Computed net spin moment per atom and Poisson's ratio of selected crystals of two elements

6 crystals of two elements are listed below with their net spin moment per atom and Poisson's ratio. All values were calculated with PBEsol in VASP.

| crystal | net moment per atom (μB) | Poisson's ratio |
|---|---|---|
| MnAl2 (P4/mmm) | 0.40 | 0.212 |
| Mn3Pd (Cu3Au type) | 0.42 | 0.245 |
| TiCl2 (fluorite) | 0.67 | 0.283 |
| Fe3Sn (Cu3Au type) | 1.62 | 0.322 |
| ZnFe3 (Cu3Au type) | 1.71 | 0.320 |
| GdCd (CsCl type) | 3.79 | 0.327 |

- For GdCd the Poisson's ratio is 0.327, the highest Poisson's ratio listed. For MnAl2 it is 0.212, the lowest Poisson's ratio listed.
- Where the net spin moment per atom is larger, the Poisson's ratio is usually higher too.
- Compare ZnFe3 and Fe3Sn: net spin moment per atom 1.71 μB against 1.62 μB, Poisson's ratio 0.320 against 0.322. Despite the larger net spin moment per atom, ZnFe3 has the lower Poisson's ratio.